The values below were calculated, not measured. They cover elastic constant C11, lattice parameter a and Young's modulus for 9 crystals with the cubic perovskite structure and were obtained with SevenNet-l3i5 in SevenNet 0.13.0.

```
crystal  C11 (GPa)   a (Å)  Young's modulus (GPa)
MgTiO3       341.2  3.8418                    216
LiMgF3       137.9  3.9086                     97
CsHgF3        75.5  4.6666                     42
SrZrO3       316.8  4.1973                    217
CaFeH3       163.7  3.5234                     98
KPbCl3        48.7  5.6964                     22
YAlO3        336.1  3.7190                    306
KPbBr3        44.2  5.9680                     19
BaSiO3       245.8  3.8384                    263
```

The Young's modulus ranged from 19 GPa for KPbBr3 to 306 GPa for YAlO3. In most pairs of crystals, the one with the higher Young's modulus also had the higher elastic constant C11. The comparison of BaSiO3 with MgTiO3 ran the other way. With 263 GPa against 216 GPa, BaSiO3 had the higher Young's modulus, yet its elastic constant C11 of 245.8 GPa was lower than the 341.2 GPa of MgTiO3. Averaged over the 4 crystals that contain oxygen, the Young's modulus was 250 GPa. For the rest it was 56 GPa.